# The lattice parameter a, density and band gap of crystals of space group P-42_1m

Below are the lattice parameter a, density and band gap of 9 crystals of space group P-42_1m. None of these numbers comes from experiment. They were all calculated in CP2K at the PBE level.

| crystal | a (Å) | density (g/cm³) | band gap (eV) |
|---|---|---|---|
| VAlO4 | 4.5567 | 3.965 | 0.921 |
| VGaO4 | 4.6359 | 4.841 | 0.552 |
| NbVO4 | 4.7198 | 5.162 | 0.000 |
| HfTiO4 | 4.7406 | 6.919 | 2.265 |
| TiWO4 | 4.7791 | 7.414 | 0.000 |
| TaNbO4 | 4.8402 | 7.897 | 0.000 |
| ZrHfO4 | 4.8661 | 7.189 | 3.704 |
| VInO4 | 4.8774 | 5.344 | 0.840 |
| NbMoO4 | 4.9209 | 6.009 | 0.000 |

Look at the density and band gap columns side by side. No clear trend appears in this set. Now follow one group of the periodic table: VAlO4 0.921 eV, VGaO4 0.552 eV, VInO4 0.840 eV. Only one element changes, moving down the group. The band gap does not rise or fall all the way.